## Computed density, volume per atom and density of states near the Fermi level across crystals that contain oxygen

Each row below is one of 8 crystals that contain oxygen, with its density, volume per atom and density of states near the Fermi level as calculated by the unnamed code using HSE06.

| crystal | structure | density (g/cm³) | volume per atom (Å³) | DOS within 0.2 eV of the Fermi level (states/eV per atom) |
|---|---|---|---|---|
| Ba3GaO | Pm-3m | 5.1 | 32.19 | 0.89 |
| La2YO2 | I4/mmm | 4.5 | 29.37 | 0.76 |
| Cu2O | antifluorite | 7.1 | 11.20 | 0.61 |
| Ti3AsO2 | P-3m1 | 5.9 | 11.73 | 0.59 |
| Ti3SbO2 | P-3m1 | 6.5 | 12.64 | 0.55 |
| PdRuO2 | R-3m | 8.8 | 11.28 | 0.42 |
| Zr4C3O | R-3m | 6.8 | 12.74 | 0.27 |
| Zr3O | R-3c | 6.7 | 17.83 | 0.26 |

At the upper end of the density range is PdRuO2, with 8.8 g/cm³. At the lower end is La2YO2, with 4.5 g/cm³. As a rule of thumb for this set, the higher the density, the smaller the volume per atom, with some exceptions. The trend does not hold for Zr4C3O and Ti3AsO2. Zr4C3O has a higher density than Ti3AsO2 (6.8 g/cm³ and 5.9 g/cm³). Its volume per atom of 12.74 Å³ is still larger than the 11.73 Å³ of Ti3AsO2. Although Zr4C3O has the larger volume per atom, it is the denser of the two because its atoms are heavier on average, 52.12 u against 41.75 u for Ti3AsO2.